We run GPAW 26.7.0 with PBEsol on 8 crystals of space group P-3m1 and report their calculated formation energy and effective hole mass in the table. The mean atomic mass does not come from the calculations but follows from the formula.

\begin{tabular}{lrrr}
\hline
crystal & mean atomic mass (u) & formation energy (eV/atom) & hole mass (mₑ) \\
\hline
LaAlO3 & 42.78 & -2.726 & 1.444 \\
Ba3ZrSn2O9 & 58.98 & -2.683 & 1.080 \\
Hf2GeO6 & 58.40 & -2.681 & 0.967 \\
CaMg2S3 & 30.81 & -1.716 & 0.505 \\
RbAgBr2 & 88.29 & -1.066 & 1.056 \\
RbAgI2 & 111.78 & -0.927 & 0.835 \\
Rb4TiPtH12 & 33.16 & -0.200 & 0.868 \\
Cs4PdPtC4 & 88.12 & 0.007 & 0.474 \\
\hline
\end{tabular}

LaAlO3 shows the largest effective hole mass in the table (1.444 mₑ), while Cs4PdPtC4 shows the smallest (0.474 mₑ). A higher formation energy tends to go with a smaller effective hole mass in this set. Rb4TiPtH12 and CaMg2S3 run against this tendency: Rb4TiPtH12 has the higher formation energy of the two (-0.200 eV/atom against -1.716 eV/atom), yet its effective hole mass, 0.868 mₑ, is larger than that of CaMg2S3, 0.505 mₑ. LaAlO3 and Hf2GeO6 have nearly the same formation energy (-2.726 eV/atom and -2.681 eV/atom) but clearly different values of the effective hole mass (1.444 mₑ and 0.967 mₑ). Averaged over the 3 crystals that contain oxygen, the effective hole mass comes to 1.164 mₑ, against 0.748 mₑ for the rest.

Whether all of these crystals can be made lies beyond what such calculations show, and some are known only on paper.